## Calculated work function and net spin moment per atom: films that contain tantalum

What the table holds is the work function and net spin moment per atom of 8 films that contain tantalum, and every value comes from a PBE calculation run in VASP 6.6.1.

| crystal | crystal structure | film | work function (eV) | net moment per atom (μB) |
|---|---|---|---|---|
| TiTaO4(110) | I4_1md | 7.1 Å | 4.412 | 0.0 |
| Ti2Ta3W5(010) | – | 12 Å, Ti at the surface | 4.570 | 0.0 |
| ScTaFeCo(110) | P4mm | 8.7 Å | 4.096 | 0.0 |
| TaNi2Cu3(111) | – | 13 Å, Ta at the surface | 3.933 | 0.1 |
| TiTa4(111) | – | 10 Å, Ti at the surface | 3.465 | 0.2 |
| Ti4Ta2Ni3(111) | – | 10 Å, Ta at the surface | 3.491 | 0.3 |
| Ta3V2W5(100) | – | 8 Å, V at the surface | 3.663 | 0.3 |
| TaCrO4(100) | Cmmm | 9.8 Å | 4.958 | 0.5 |

Here the net spin moment per atom doesn't say much about the work function, and the two don't line up in any clear way.